### Single layers: ionisation energy, mean nearest-neighbour distance and electron affinity

The table lists the ionisation energy, mean nearest-neighbour distance and electron affinity of 14 single layers, calculated with LDA in GPAW 26.7.0.

\begin{tabular}{lrrr}
\hline
crystal & ionisation energy (eV) & mean nearest-neighbour distance (Å) & electron affinity (eV) \\
\hline
ZnBr2 & 7.03 & 2.5649 & 3.641 \\
GaSBr & 6.38 & 2.4350 & 5.094 \\
NbReW2S8 & 6.06 & 2.3766 & 4.302 \\
WMoSeS3 & 5.88 & 2.3959 & 4.100 \\
Cu2WS4 & 5.88 & 2.2330 & 4.262 \\
HgPbSe2 & 5.84 & 2.6675 & 5.502 \\
Cu2TeS4 & 5.65 & 2.3260 & 5.566 \\
AlAs & 5.42 & 2.3288 & 3.982 \\
GaAs & 5.40 & 2.3256 & 5.298 \\
PbSb2Te4 & 5.24 & 3.0310 & 4.487 \\
BiSb3Te6 & 5.20 & 2.9804 & 4.490 \\
BAs & 5.10 & 1.9299 & 4.374 \\
CrGeTe3 & 4.97 & 2.5598 & 4.949 \\
Ge4SeS3 & 4.56 & 2.3986 & 3.496 \\
\hline
\end{tabular}

At 5.566 eV, the electron affinity of Cu2TeS4 is the largest in the table. At 3.496 eV, that of Ge4SeS3 is the smallest. No clear trend connects mean nearest-neighbour distance with electron affinity in this table. Cu2TeS4 and AlAs have nearly the same mean nearest-neighbour distance (2.3260 Å and 2.3288 Å) but clearly different electron affinity: 5.566 eV against 3.982 eV.